For 8 crystals that contain yttrium, the table gives volume per atom and density. The values come from PET-OMAD-S calculations that I run in UPET. No calculation goes into the mean atomic mass. The formula fixes it.

```
crystal            volume per atom (Å³)  density (g/cm³)  mean atomic mass (u)
Y2Sc4AlN7 (Imm2)                  11.75              4.9                  34.5
YVAl6 (I4mm)                      16.69              3.8                  37.7
Y2ScAlN4 (P4mm)                   12.35              5.1                  38.2
KYCuO3 (Imm2)                     13.14              5.0                  39.9
Y2ScGaN4 (P4mm)                   12.57              5.8                  43.6
KYPdO3 (Imm2)                     13.68              5.7                  47.1
Y3In5N8 (Cmm2)                    13.21              7.5                  59.6
Y10Si3Ge3 (P-62m)                 24.08              5.1                  74.5
```

The density is highest for Y3In5N8, at 7.5 g/cm³, and lowest for YVAl6, at 3.8 g/cm³. As a rule, though not a strict one, a crystal with a higher density also has a higher mean atomic mass.

Against this tendency, Y2ScGaN4 has a higher density than Y10Si3Ge3 (5.8 g/cm³ against 5.1 g/cm³) and yet a lower mean atomic mass (43.6 u against 74.5 u). Density is mean atomic mass over volume per atom, so Y10Si3Ge3 ends up less dense than Y2ScGaN4 despite its heavier atoms. Its volume per atom is 24.08 Å³, against 12.57 Å³ for Y2ScGaN4. KYCuO3 has a mean atomic mass of 39.9 u and Y10Si3Ge3 one of 74.5 u, although their density is almost the same (5.0 g/cm³ and 5.1 g/cm³). Of the crystals in the table, 3 contain aluminium. Their mean density is 4.6 g/cm³, against 5.8 g/cm³ for the others.